Calculations with AM05 in SIESTA yield the density of states near the Fermi level and net spin moment per atom of 9 crystals that contain iron, which the table collects. The crystal structures had been relaxed beforehand with r2SCAN. Unlike the other columns, the mean atomic mass is taken from the formula, not from the calculations.

<table>
<tr><th>crystal</th><th>structure</th><th>DOS within 0.2 eV of the Fermi level (states/eV per atom)</th><th>net moment per atom (μB)</th><th>mean atomic mass (u)</th></tr>
<tr><td>Fe2Co2Pd</td><td>R3m</td><td>1.19</td><td>1.831</td><td>67</td></tr>
<tr><td>Fe2Co2Pt</td><td>R3m</td><td>1.18</td><td>1.829</td><td>85</td></tr>
<tr><td>Al2FeCo4W</td><td>R-3m</td><td>0.96</td><td>0.860</td><td>66</td></tr>
<tr><td>Al2FeCo4Mo</td><td>R-3m</td><td>0.75</td><td>0.915</td><td>55</td></tr>
<tr><td>Fe7Co</td><td>Im-3m</td><td>0.74</td><td>2.312</td><td>56</td></tr>
<tr><td>CrAl2FeCo4</td><td>R-3m</td><td>0.64</td><td>0.995</td><td>50</td></tr>
<tr><td>Sr2HfFeO6</td><td>Fm-3m</td><td>0.37</td><td>0.200</td><td>51</td></tr>
<tr><td>FeRuBi2O6</td><td>R-3m</td><td>0.36</td><td>0.600</td><td>67</td></tr>
<tr><td>LaAl2FeO6</td><td>P4/mmm</td><td>0.12</td><td>0.500</td><td>34</td></tr>
</table>

A larger net spin moment per atom is, for the most part, accompanied by a higher density of states near the Fermi level. Fe7Co and Fe2Co2Pt go against this tendency: Fe7Co has the larger net spin moment per atom of the two (2.312 μB against 1.829 μB), yet its density of states near the Fermi level, 0.74 states/eV per atom, is lower than that of Fe2Co2Pt, 1.18 states/eV per atom.

The comparison of CrAl2FeCo4 with Al2FeCo4W gives one more exception. The net spin moment per atom is larger for CrAl2FeCo4 (0.995 μB) than for Al2FeCo4W (0.860 μB), whereas CrAl2FeCo4's density of states near the Fermi level of 0.64 states/eV per atom is lower than the 0.96 states/eV per atom found for Al2FeCo4W. Of the crystals in the table, Fe7Co has the largest net spin moment per atom, 2.312 μB, and Sr2HfFeO6 the smallest net spin moment per atom, 0.200 μB.